## Table of mean nearest-neighbour distances for crystals that contain scandium

Mean nearest-neighbour distances of 9 crystals that contain scandium, from rigid-ion Morse calculations in LAMMPS. Unlike the other columns, mean atomic mass follows directly from the formula.

```
crystal,structure,mean atomic mass (u),mean nearest-neighbour distance (Å)
ScAlO3,R-3,24,1.8978
ScAlO3,R3,24,1.9191
Sc3Zn2AlO8,R-3m,30,1.9959
Sc2ZnO4,spinel,31,2.0490
Sc2O3,C2/m,28,2.0505
SrSc2SnO6,R32,39,2.0556
Sc2Sn2O7,Fd-3m,40,2.0585
BaSc2ZrO6,P4/mmm,41,2.1710
BaSc2SnO6,P4/mmm,44,2.1836
```

Crystals with a larger mean nearest-neighbour distance mostly have a higher mean atomic mass. Sc2O3 and Sc3Zn2AlO8 go against this. Sc2O3 has the larger mean nearest-neighbour distance (2.0505 Å against 1.9959 Å) but a lower mean atomic mass (28 u against 30 u). Mean nearest-neighbour distance is largest for BaSc2SnO6 (2.1836 Å) and smallest for ScAlO3 (R-3) (1.8978 Å).